The formation energy, minimum optical phonon frequency, volume per atom and maximum zone-centre phonon frequency without LO shift of crystals of space group R32 that contain oxygen from calculation

Below are the formation energy, minimum optical phonon frequency, volume per atom and maximum zone-centre phonon frequency without LO shift of 14 crystals of space group R32 that contain oxygen, obtained from SevenNet-0 calculations in SevenNet.

| crystal | formation energy (eV/atom) | min. optical phonon at Γ (cm⁻¹) | volume per atom (Å³) | max. phonon at Γ, no LO shift (cm⁻¹) |
|---|---|---|---|---|
| LaLuAl2O6 | -3.3164 | -128 | 10.65 | 733.91 |
| ScAlO3 | -3.2530 | 210 | 10.30 | 658.47 |
| SrZrAl2O6 | -3.0163 | -221 | 10.50 | 782.48 |
| TiAlO3 | -2.9242 | 160 | 9.71 | 615.32 |
| BaZrAl2O6 | -2.8841 | -228 | 11.15 | 755.13 |
| SrTiAl2O6 | -2.8406 | -310 | 10.39 | 827.27 |
| LaAl2BiO6 | -2.7142 | -105 | 11.08 | 712.53 |
| ScGaO3 | -2.6779 | 159 | 11.00 | 630.75 |
| ScInO3 | -2.5614 | 147 | 12.67 | 585.56 |
| KLiNb2O6 | -2.4173 | -216 | 12.59 | 861.45 |
| ZnSiO3 | -2.0468 | 73 | 9.16 | 792.92 |
| Al2SnPbO6 | -2.0049 | -193 | 10.95 | 722.92 |
| ZnSnO3 | -1.5442 | 80 | 11.90 | 617.07 |
| GaAg3O3 | -0.4969 | -112 | 15.31 | 639.84 |

- The minimum optical phonon frequency broadly decreases as the maximum zone-centre phonon frequency without LO shift increases across the table.
- ZnSiO3 is an exception: its maximum zone-centre phonon frequency without LO shift is higher than that of Al2SnPbO6 (792.92 cm⁻¹ against 722.92 cm⁻¹), yet its minimum optical phonon frequency is higher (73 cm⁻¹ against -193 cm⁻¹).
- Another counterexample concerns ScAlO3 and ScInO3. Although ScAlO3 has the higher maximum zone-centre phonon frequency without LO shift of the two (658.47 cm⁻¹ versus 585.56 cm⁻¹), its minimum optical phonon frequency is higher (210 cm⁻¹ versus 147 cm⁻¹).

In the table of phonon frequencies, a negative value marks an imaginary frequency, which shows that the structure is not stable in this form.